## Calculated change in volume per atom, distance to the site's neighbours and density of states near the Fermi level for point defects in crystals that contain aluminium

Calculated values of the change in volume per atom, distance to the site's neighbours and density of states near the Fermi level for 9 point defects in crystals that contain aluminium are collected in the table. The calculations used SCAN in VASP 6.6.1.

```
crystal   crystal structure                                           defect  change in volume (%)  mean distance to neighbours (Å)  DOS within 0.4 eV of the Fermi level (states/eV per atom)
Ti5Al2C3               R-3m                                           20% Nb                  2.09                             2.25                                                       0.34
Li3Al2                 R-3m                       Pb-doped, cell of 35 atoms                  1.80                             3.01                                                       0.17
Ta2Al5Ag             P4/mmm                       Hg-doped, cell of 32 atoms                  0.97                             2.89                                                       0.54
MnAl6                  Cmcm                       Ru-doped, cell of 28 atoms                  0.91                             2.58                                                       0.28
Al3Cu5                 C2/m                       Zn-doped, cell of 24 atoms                  0.64                             2.63                                                       0.27
Nb3Al                 Pm-3n                                         12.5% Mg                  0.61                             2.97                                                       1.22
YAl2Ge2               P-3m1                       As-doped, cell of 30 atoms                  0.38                             2.56                                                       0.30
AlNi                   Cmmm  25% Mn, +1.6% biaxial strain in the (110) plane                  0.14                             2.49                                                       0.33
Ta5Al2C3               R-3m                                           25% Ge                 −0.33                             2.91                                                       0.28
```

For the density of states near the Fermi level, the extremes are Nb3Al with 12.5% Mg at 1.22 states/eV per atom and Pb-doped Li3Al2 at 0.17 states/eV per atom. Sorting by distance to the site's neighbours does not bring the density of states near the Fermi level into any recognisable order for this set.